We calculated the density of states near the Fermi level, maximum atomic spin moment and work function of 15 films that contain ruthenium with PBEsol, using the unnamed plane-wave code. The results are summarized in the table.

\begin{tabular}{lrrrrr}
\hline
crystal & crystal structure & film & DOS within 0.2 eV of the Fermi level (states/eV per atom) & max. spin moment of an atom (μB) & work function (eV) \\
\hline
MnCo3Ru2(001) & – & 12 Å, Mn at the surface & 1.406 & 3.01 & 4.7 \\
FeRu2Pb(110) & Heusler & 4.4 Å & 1.480 & 2.46 & 4.5 \\
Co3Ni2Ru(11-20) & P3m1 & 3.8 Å & 1.501 & 1.91 & 4.5 \\
Co6Ru(001) & C2/m & 5.5 Å & 1.632 & 1.78 & 4.3 \\
CoCu2Ru(11-20) & P3m1 & 3.9 Å & 1.090 & 1.74 & 4.5 \\
Co2RhRu2(11-20) & R3m & 6.5 Å & 1.417 & 1.67 & 4.6 \\
Al5Co4Ru(101) & – & 11 Å, Al at the surface & 0.640 & 1.45 & 4.2 \\
CoRu3Mo3(11-20) & R3m & 4.0 Å & 1.246 & 1.35 & 4.2 \\
CoRu(001) & Cmcm & 5.9 Å & 1.244 & 1.33 & 5.2 \\
TiAl9Co8Ru2(101) & – & 11 Å, Ti at the surface & 0.656 & 1.32 & 4.0 \\
AlCo3Ru2(001) & – & 12 Å, Al at the surface & 1.340 & 1.16 & 4.7 \\
CoNiRu2(110) & Pmmm & 6.3 Å & 1.280 & 1.10 & 5.2 \\
Ta2CoRu(110) & P4/mmm & 6.4 Å & 0.820 & 1.00 & 4.6 \\
CaRuO3(100) & Pnma & 11.1 Å & 0.647 & 0.83 & 4.6 \\
CoRuSiGe(100) & P2\_1 & 13.9 Å & 0.548 & 0.62 & 4.4 \\
\hline
\end{tabular}

In most cases, a crystal whose maximum atomic spin moment is larger also has a higher density of states near the Fermi level. For Al5Co4Ru(101) and CoNiRu2(110), the relation is reversed. The maximum atomic spin moment of Al5Co4Ru(101) is larger (1.45 μB against 1.10 μB), but its density of states near the Fermi level is lower (0.640 states/eV per atom against 1.280 states/eV per atom). The density of states near the Fermi level is highest for Co6Ru(001) and lowest for CoRuSiGe(100), with values of 1.632 states/eV per atom and 0.548 states/eV per atom.